Crystals that contain sulfur: minimum direct gaps

Below you'll find 9 crystals that contain sulfur with their minimum direct gaps. These are calculated values. The method was HSE06, run in VASP. The crystal structures had been relaxed beforehand with PBEsol, a different method from the one used here. The mean atomic mass was not calculated. It is read off from the formula of each crystal.

```
crystal,structure,minimum direct gap (eV),mean atomic mass (u)
Cd5TeS4,R3m,0.63,81.8
Pb7Se3S4,R-3m,0.71,129.7
Ge2TeS,Cm,0.74,76.2
CdPb3Se3S,R3m,0.90,125.4
Ta3VS10,Amm2,1.09,65.3
BaTiSO2,P4/mmm,1.72,49.9
Zn2HgS3,Imm2,2.14,71.3
TiSO,P2_13,2.81,32.0
NaInS2,R-3m,3.08,50.5
```

Minimum direct gap and mean atomic mass mostly move in opposite directions. Where the minimum direct gap is larger, the mean atomic mass is usually lower. Pb7Se3S4 and Cd5TeS4 go against this. Pb7Se3S4 has the larger minimum direct gap, 0.71 eV against 0.63 eV. Yet its mean atomic mass is higher, 129.7 u against 81.8 u. For minimum direct gap, NaInS2 is at the top with 3.08 eV. Cd5TeS4 is at the bottom with 0.63 eV.